Consider the following 9 films that contain niobium. Their work function and density of states near the Fermi level were calculated using SIESTA 5.4.2 at the PBE level, and the results are given in the table. It should be borne in mind that the atomic positions and cell shapes come from a prior relaxation with PBEsol.

```
crystal           crystal structure    film  work function (eV)  DOS within 0.2 eV of the Fermi level (states/eV per atom)
NbPt2(010)                     Immm   9.9 Å                4.42                                                      0.825
NbMo(010)                      Cmmm   4.5 Å                4.19                                                      1.264
TaNbN2(100)                    Imm2   7.3 Å                3.79                                                      0.496
NbMoN2(11-20)                 P-6m2   4.4 Å                3.69                                                      0.704
TiNbN2(11-20)                 P-6m2   4.4 Å                3.39                                                      0.555
TaNbC(11-20)                   P3m1   4.7 Å                3.07                                                      0.778
Zr2HfNbN4(11-20)              P-6m2   4.6 Å                3.03                                                      0.746
ZrNb2CN2(001)                I4/mmm   6.7 Å                2.65                                                      0.304
NbO2(001)                      C2/m  18.9 Å                2.55                                                      0.380
```

No crystal in the table exceeds the density of states near the Fermi level of NbMo(010), which is 1.264 states/eV per atom, and none falls below that of ZrNb2CN2(001), which is 0.304 states/eV per atom. As a general tendency, where the density of states near the Fermi level is higher, the work function is larger too.

Compare TaNbC(11-20) with TaNbN2(100). The density of states near the Fermi level of TaNbC(11-20) is higher (0.778 states/eV per atom against 0.496 states/eV per atom), while its work function is smaller (3.07 eV against 3.79 eV). A further case runs against the trend. For Zr2HfNbN4(11-20) the density of states near the Fermi level is 0.746 states/eV per atom and for TiNbN2(11-20) it is 0.555 states/eV per atom, so Zr2HfNbN4(11-20) has the higher density of states near the Fermi level. Even so, the work function of Zr2HfNbN4(11-20), 3.03 eV, is smaller than the 3.39 eV of TiNbN2(11-20). Averaged over the 5 crystals that contain nitrogen, the density of states near the Fermi level comes to 0.561 states/eV per atom, compared with 0.812 states/eV per atom for the rest.